# Crystals of space group P6_3mc: minimum direct gaps

Here we look at 6 crystals of space group P6_3mc. Their minimum direct gaps were calculated with HSE06@PBE in GPAW and are given in the table. All structures used here had first been relaxed with PBEsol. Note for the mean atomic mass: it comes from the formula alone, not from the calculations.

```
crystal	mean atomic mass (u)	minimum direct gap (eV)
Hg3AsSe4I	124	2.10
ZnTe	96	2.24
ZnSe	72	2.41
ZnO	41	2.47
SiSnC2	43	3.39
ZnS	49	3.45
```

The largest minimum direct gap belongs to ZnS (3.45 eV). The smallest minimum direct gap belongs to Hg3AsSe4I (2.10 eV). As a rule of thumb for this table, the mean atomic mass is lower in crystals whose minimum direct gap is larger.

The tendency does not hold everywhere. Compare ZnS and ZnO: the minimum direct gap is 3.45 eV for ZnS and 2.47 eV for ZnO, while the mean atomic mass is 49 u for ZnS and 41 u for ZnO, so the mean atomic mass of ZnS is higher. Along ZnO 2.47 eV, ZnS 3.45 eV, ZnSe 2.41 eV, ZnTe 2.24 eV, where a single element moves down its group, the minimum direct gap follows no steady direction.